## Comparing crystals of three elements by elastic constant C44, shear modulus and formation energy

Each of the 7 crystals of three elements in this table comes with its elastic constant C44, shear modulus and formation energy, as calculated with PET-OMat-S in UPET.

| crystal | structure | C44 (GPa) | shear modulus (GPa) | formation energy (eV/atom) |
|---|---|---|---|---|
| Mn3Pt2Re3 | P-6m2 | 127 | 118.9 | -0.14 |
| AlGaMo6 | Pm-3 | 88 | 98.6 | -0.18 |
| AlFe2Co3 | P4/mmm | 131 | 89.1 | -0.23 |
| LaOs3Si2 | P6/mmm | 101 | 74.3 | -0.41 |
| Fe2Co2Pd3 | I4mm | 90 | 61.7 | -0.02 |
| ScVAs2 | R-3m | 74 | 43.8 | -0.75 |
| MgSb2C2 | P-3m1 | 1 | 20.2 | 0.62 |

- Of all the crystals here, AlFe2Co3 has the highest elastic constant C44 (131 GPa) and MgSb2C2 the lowest (1 GPa).
- Look down the table and a trend appears: crystals whose shear modulus is higher usually have an elastic constant C44 that is higher.
- The trend does not hold for AlGaMo6 and LaOs3Si2. With 98.6 GPa against 74.3 GPa, AlGaMo6 is the one whose shear modulus is higher, but its elastic constant C44 is lower (88 GPa against 101 GPa).